Each row of the table below is one of 11 crystals of space group C2. The columns give the Young's modulus and Debye temperature, which we calculated with SevenNet-l3i5 in SevenNet.

| crystal | Young's modulus (GPa) | elastic Debye temperature (K) |
|---|---|---|
| Ga2In3Sb5 | 37.95 | 169 |
| Ga3In2Sb5 | 40.27 | 178 |
| Au2AsPO8 | 34.84 | 208 |
| PtSn3Se2S6 | 45.34 | 213 |
| Ga2In3As5 | 65.19 | 242 |
| Ge2SnO6 | 41.74 | 261 |
| LuYGe2O7 | 125.07 | 401 |
| ScInSiGeO7 | 142.27 | 497 |
| TaNbCN | 364.97 | 528 |
| Si3Ge2SnN8 | 247.31 | 658 |
| GeC3O8 | 154.46 | 672 |

The Young's modulus was highest for TaNbCN at 364.97 GPa and lowest for Au2AsPO8 at 34.84 GPa. When we sorted the crystals by Young's modulus, the Debye temperature mostly rose along with it: where the Young's modulus was higher, the Debye temperature was usually higher too. The trend did not hold for every pair. TaNbCN had the higher Young's modulus (364.97 GPa against 154.46 GPa), yet its Debye temperature (528 K) was lower than that of GeC3O8 (672 K). The mean Young's modulus was 47.80 GPa for the 3 crystals that contain gallium and 144.50 GPa for all the others.